This table covers 12 films that contain titanium. It gives their electron affinity, mean nearest-neighbour distance, ionisation energy and surface energy, calculated with PBE. The program was the unnamed code.

| crystal | crystal structure | film | electron affinity (eV) | mean nearest-neighbour distance (Å) | ionisation energy (eV) | surface energy (J/m²) |
|---|---|---|---|---|---|---|
| TiSiO4(100) | Cmmm | 6.3 Å | 4.640 | 1.7615 | 7.76 | 0.34 |
| TiS2(100) | Pca2_1 | 12.2 Å | 3.988 | 2.3373 | 4.69 | 0.65 |
| ZrTi3O8(010) | Cmmm | 10.0 Å | 5.533 | 1.9243 | 7.08 | 0.72 |
| LiLaTiO4(100) | P4/nmm | 5.6 Å | 2.692 | 2.0004 | 4.57 | 0.90 |
| HfTiO4(001) | P2/c | 7.6 Å | 4.005 | 1.9138 | 6.48 | 1.30 |
| TiZnO3(010) | Pna2_1 | 5.1 Å | 3.530 | 1.8601 | 6.49 | 0.88 |
| MgTiO3(0001) | R-3 | 14.0 Å | 1.998 | 1.8781 | 4.29 | 1.76 |
| Ti2SeS(100) | Imm2 | 6.7 Å | 3.806 | 2.4666 | 3.88 | 1.31 |
| TiO2(001) | Pnma | 4.5 Å | 4.225 | 1.8658 | 6.34 | 0.74 |
| SrZrTiPbO6(100) | I-4 | 11.4 Å | 3.279 | 2.0619 | 5.85 | 0.87 |
| HfTiNi2Sn2(110) | Pmn2_1 | 3.8 Å | 4.123 | 2.4237 | 4.27 | 1.70 |
| SrTiO3(100) | I4/mcm | 8.3 Å | 3.655 | 2.0099 | 6.06 | 0.93 |

- There is a negative tendency. Where the surface energy is higher, the ionisation energy is mostly lower.
- An exception: HfTiO4(001) has a higher surface energy than TiS2(100) (1.30 J/m² against 0.65 J/m²). Its ionisation energy is higher all the same (6.48 eV against 4.69 eV).
- TiZnO3(010) and TiO2(001) form a further exception. With 0.88 J/m², TiZnO3(010) has a higher surface energy than TiO2(001) with 0.74 J/m². But the ionisation energy of TiZnO3(010) is higher: 6.49 eV for TiZnO3(010), 6.34 eV for TiO2(001).
- The highest surface energy belongs to MgTiO3(0001), at 1.76 J/m². The lowest surface energy belongs to TiSiO4(100), at 0.34 J/m².